Computed volume per atom, density of states near the Fermi level and formation energy for a set of crystals that contain germanium

Listed below are 11 crystals that contain germanium with their volume per atom, density of states near the Fermi level and formation energy, as obtained from PBE calculations in VASP 6.6.1.

```
crystal              volume per atom (Å³)  DOS within 0.2 eV of the Fermi level (states/eV per atom)  formation energy (eV/atom)
Si6GePb (P3m1)                     22.939                                                       0.15                      0.2015
Ge2Pb5C3 (Imm2)                    24.178                                                       0.17                      1.0444
ScGaGeS4 (I-4m2)                   19.983                                                       0.18                     -0.7876
Pd2SiGe (Pmma)                     15.315                                                       0.26                     -0.4233
AuIrGe2 (Pmn2_1)                   17.322                                                       0.34                     -0.0911
Mo2GeSn (P3m1)                     20.635                                                       0.41                      0.4419
In2CdGe2 (I4_1/amd)                25.555                                                       0.45                      0.2091
BaNaZn2Ge2 (P-6m2)                 24.192                                                       0.46                     -0.2543
GeSn (C2/m)                        23.829                                                       0.46                      0.1360
CoPd5SiGe2 (Pm)                    14.826                                                       0.53                     -0.4312
TiTaSiGe (Pmn2_1)                  16.180                                                       0.62                     -0.3253
```

At the upper end of the range of formation energy lies Ge2Pb5C3 with 1.0444 eV/atom. At the lower end lies ScGaGeS4 with -0.7876 eV/atom. A tendency is seen for the volume per atom to be larger where the formation energy is higher. An exception to this tendency is Mo2GeSn: its formation energy is higher than that of BaNaZn2Ge2 (0.4419 eV/atom against -0.2543 eV/atom), yet its volume per atom is smaller (20.635 Å³ against 24.192 Å³). An additional exception is observed when Ge2Pb5C3 is compared with In2CdGe2. The formation energy of Ge2Pb5C3 is higher (1.0444 eV/atom against 0.2091 eV/atom), whereas its volume per atom (24.178 Å³) is smaller than that of In2CdGe2 (25.555 Å³).